Results: bulk modulus and Young's modulus for crystals with the cubic Laves structure

I used VASP with PBEsol to calculate the bulk modulus and Young's modulus of the 7 crystals with the cubic Laves structure in this table.

```
crystal  bulk modulus (GPa)  Young's modulus (GPa)
ScIr2                242.42                    289
ZrCo2                206.95                    252
CaPt2                152.57                    177
LuNi2                144.92                    158
SrPt2                136.89                    156
BaPt2                124.96                    131
CaNi2                103.88                    123
```

I get the highest bulk modulus for ScIr2, at 242.42 GPa, and the lowest bulk modulus for CaNi2, at 103.88 GPa. I checked the ranking: by bulk modulus and by Young's modulus the crystals come out in the same order, without a single exception. I find a steady decrease in bulk modulus when one element moves down its group: CaPt2 152.57 GPa, SrPt2 136.89 GPa, BaPt2 124.96 GPa.